Crystals that contain zinc: minimum direct gap and effective hole mass

Listed below are 17 crystals that contain zinc with their minimum direct gap and effective hole mass, all calculated in SIESTA 5.4.2 with AM05.

```
crystal	minimum direct gap (eV)	hole mass (mₑ)
Zn2HgS3 (P3m1)	0.84	0.32
ZnCd3Se4 (P-43m)	0.84	0.20
ZnCdTe2 (P-4m2)	0.90	0.17
Zn2CdHgS4 (Cm)	1.03	0.30
ZnSe (zinc blende)	1.39	0.23
ZnCdPbSe3 (P3m1)	1.52	0.63
Zn2CdS3 (P3m1)	1.63	0.41
MgZnSe2 (P6_3mc)	1.72	0.35
MgZnSe2 (P3m1)	1.73	0.35
Zn2SeS (P-4m2)	1.84	0.32
Mg3ZnTe3Se (R3m)	1.95	0.38
Zn4SiGeO8 (P3m1)	1.95	1.34
Mg4ZnCdO6 (P-3m1)	2.23	1.17
MgZnO2 (P4/mmm)	2.80	0.74
Ca3ZnO4 (Cmmm)	3.06	0.96
ZnBeS2 (R3m)	3.48	0.47
RbZn2BCl2O3 (R32)	4.52	2.06
```

Crystals with a larger effective hole mass tend to have a larger minimum direct gap, though not in every case. Zn4SiGeO8 has a larger effective hole mass than ZnBeS2 (1.34 mₑ against 0.47 mₑ). Its minimum direct gap, at 1.95 eV, is nevertheless smaller than the 3.48 eV of ZnBeS2. For the 5 crystals that contain oxygen, the mean minimum direct gap comes to 2.91 eV. For the others it comes to 1.57 eV.